# Calculated density and volume per atom for crystals of space group P6_3/mmc

The following table gives the density and volume per atom for 14 crystals of space group P6_3/mmc. The values are results of BLYP calculations run in the unnamed code.

```
crystal  density (g/cm³)  volume per atom (Å³)
Os                  21.1                 14.97
Pt                  19.4                 16.71
Rh                  11.5                 14.88
Bi                  10.1                 34.40
Pb                   9.9                 34.78
Co                   9.0                 10.82
Fe                   8.5                 10.90
Zr                   6.3                 24.20
Ti                   4.4                 17.90
C                    3.4                  5.84
Ba                   3.4                 67.12
Sc                   3.0                 25.05
Be                   1.9                  7.92
Mg                   1.7                 23.53
```

Within this set, the density shows no evident dependence on the volume per atom. The relation used throughout is that density is the ratio of mean atomic mass to volume per atom. A factor of 1.6605 converts from u per Å³ to g/cm³. Although the volume per atom of Os (14.97 Å³) is close to that of Rh (14.88 Å³), the two differ clearly in density, with 21.1 g/cm³ against 11.5 g/cm³.

Volumes obtained with BLYP tend to be slightly larger than measured values, which makes the densities slightly too low.